For 13 crystals that contain hafnium, the band gaps were computed at the rSCAN level in Quantum ESPRESSO 7.5 and are listed here. The structures used here had been relaxed beforehand with PBEsol. The mean atomic mass was not a result of the calculations. It follows from the formula.

| crystal | band gap (eV) | mean atomic mass (u) |
|---|---|---|
| ZrHfN2 (P-6m2) | 0.000 | 74.43 |
| Ba2ZrHfO6 (I4/m) | 3.839 | 64.04 |
| HfN (rock salt) | 0.000 | 96.25 |
| HfSiO4 (I4_1/amd) | 5.613 | 45.10 |
| Sr2ZrHfO6 (Amm2) | 4.082 | 54.09 |
| Sr2HfTiO6 (Fm-3m) | 3.044 | 49.76 |
| K2HfF6 (C2/c) | 6.883 | 41.19 |
| Hf2Ti5N7 (Immm) | 0.000 | 49.60 |
| Sr2HfTiO6 (Amm2) | 3.166 | 49.76 |
| ZrHfSi2O8 (I-4m2) | 5.460 | 37.82 |
| ZrHfSi2O8 (Pm) | 5.184 | 37.82 |
| Y2Hf2O7 (Fd-3m) | 3.511 | 58.80 |
| HfCrMo2 (P2/m) | 0.000 | 105.60 |

As a tendency, a larger band gap went with a lower mean atomic mass in this table. Comparing Ba2ZrHfO6 with Hf2Ti5N7 gave an exception. Ba2ZrHfO6 had a larger band gap, 3.839 eV against 0.000 eV, and still a mean atomic mass that was higher, 64.04 u against 49.60 u. Averaged over the 3 crystals that contain nitrogen, the band gap was 0.000 eV. For the remaining crystals the mean was 4.078 eV.